Listed below are 10 point defects in crystals that contain selenium together with their density of states near the Fermi level and defect formation energy, each obtained from a rev-vdW-DF2 calculation in VASP 6.6.1.

```
crystal    crystal structure                                              defect  DOS within 0.4 eV of the Fermi level (states/eV per atom)  defect formation energy (eV)
NbW2MoSe8               Pmm2           W vacancy (site 2 of 2), cell of 23 atoms                                                       0.63                          4.63
ZrPtSe2S2               P3m1                 Se-on-Pt antisite, cell of 24 atoms                                                       0.18                          1.73
TaWSe3S                 P3m1    W-on-Se antisite (site 1 of 3), cell of 24 atoms                                                       0.50                          4.97
TaMoSe4                P-6m2  Mo-on-Se antisite (next to 3 Ta), cell of 24 atoms                                                       0.23                          3.73
HfMoTeSe3               P3m1                 Se-on-Hf antisite, cell of 24 atoms                                                       0.29                          2.86
Pt2Se3S                 P3m1                    S interstitial, cell of 25 atoms                                                       0.25                          1.74
TaWSe4                 P-3m1                        Ta vacancy, cell of 35 atoms                                                       0.36                          4.17
Nb2WMoSe8               Pmm2                    W interstitial, cell of 25 atoms                                                       0.41                          1.97
PtTeSe                 P-3m1                   Te interstitial, cell of 25 atoms                                                       0.39                          2.97
ZrWSeS3                 P3m1                  S-on-Se antisite, cell of 24 atoms                                                       0.20                         −0.66
```

The highest density of states near the Fermi level in the table belongs to the W vacancy in NbW2MoSe8 (0.63 states/eV per atom). The lowest density of states near the Fermi level belongs to the Se-on-Pt antisite in ZrPtSe2S2 (0.18 states/eV per atom). Crystals with a higher density of states near the Fermi level tend, on the whole, to have a higher defect formation energy as well. An exception is the W interstitial in Nb2WMoSe8 compared with the Mo-on-Se antisite in TaMoSe4: although the density of states near the Fermi level of the W interstitial in Nb2WMoSe8 is higher (0.41 states/eV per atom against 0.23 states/eV per atom), its defect formation energy is lower (1.97 eV against 3.73 eV). A mean density of states near the Fermi level of 0.42 states/eV per atom is found for the 5 crystals that contain tungsten, and one of 0.27 states/eV per atom for those that do not.